## Crystals that contain arsenic: elastic constant C12, Young's modulus and c-axis lattice thermal conductivity at 300 K

This table gives elastic constant C12, Young's modulus and c-axis lattice thermal conductivity at 300 K for 8 crystals that contain arsenic. They were computed in GPAW at the PBEsol level.

| crystal | structure | C12 (GPa) | Young's modulus (GPa) | c-axis lattice thermal conductivity at 300 K (W/(m K)) |
|---|---|---|---|---|
| Li3As | P6_3/mmc | 19.9 | 72.1 | 3.0 |
| Al2InAs3 | P3m1 | 43.1 | 88.0 | 12.6 |
| Al2InAs3 | I-4m2 | 29.6 | 88.2 | 12.3 |
| BAsO4 | I-4 | -11.9 | 98.4 | 32.6 |
| Al2GaAs3 | I-4m2 | 29.2 | 101.4 | 27.8 |
| GaAlAs2 | I-42d | 53.1 | 102.0 | 32.5 |
| Al3As2P | P3m1 | 49.6 | 105.0 | 37.3 |
| AlB2AsP2 | I-4m2 | 31.9 | 213.1 | 65.9 |

Of all entries, AlB2AsP2 has the highest Young's modulus (213.1 GPa) and Li3As the lowest (72.1 GPa). Where the Young's modulus is higher, the c-axis lattice thermal conductivity at 300 K is mostly higher too. The tendency does not hold for Al2InAs3 (I-4m2) and Al2InAs3 (P3m1). Although the Young's modulus of Al2InAs3 (I-4m2), 88.2 GPa, is higher than that of Al2InAs3 (P3m1), 88.0 GPa, its c-axis lattice thermal conductivity at 300 K of 12.3 W/(m K) is lower than the 12.6 W/(m K) of Al2InAs3 (P3m1).